# Debye temperature, bulk modulus and elastic constant C44 of crystals of four elements

Values of Debye temperature, bulk modulus and elastic constant C44 for 8 crystals of four elements are given below. They were computed with VASP using PBEsol.

| crystal | structure | elastic Debye temperature (K) | bulk modulus (GPa) | C44 (GPa) |
|---|---|---|---|---|
| TiW2CN2 | P-6m2 | 705.4 | 370 | 253.2 |
| Mg6WSO12 | R-3 | 640.3 | 150 | 84.1 |
| Y3Al2InN6 | P31m | 409.7 | 133 | 44.3 |
| ZnCu2SiSe4 | I-42m | 286.9 | 74 | 41.5 |
| InCd2CuS4 | I-42m | 248.4 | 68 | 31.0 |
| Ba2CuBrO2 | R-3m | 198.5 | 46 | 14.0 |
| NbAu3Te3Se | R3m | 162.0 | 33 | 20.5 |
| ScCdSbS | R3m | 150.1 | 45 | 5.5 |

- Elastic constant C44 and Debye temperature tend to rise together across the table.
- NbAu3Te3Se and Ba2CuBrO2 do not follow this tendency. The elastic constant C44 of NbAu3Te3Se is higher (20.5 GPa vs. 14.0 GPa), yet its Debye temperature is lower than that of Ba2CuBrO2 (162.0 K vs. 198.5 K).
- Among the crystals listed, elastic constant C44 is highest for TiW2CN2 and lowest for ScCdSbS, with 253.2 GPa and 5.5 GPa respectively.

These calculations do not show whether all of these crystals can be made. Some exist only on paper.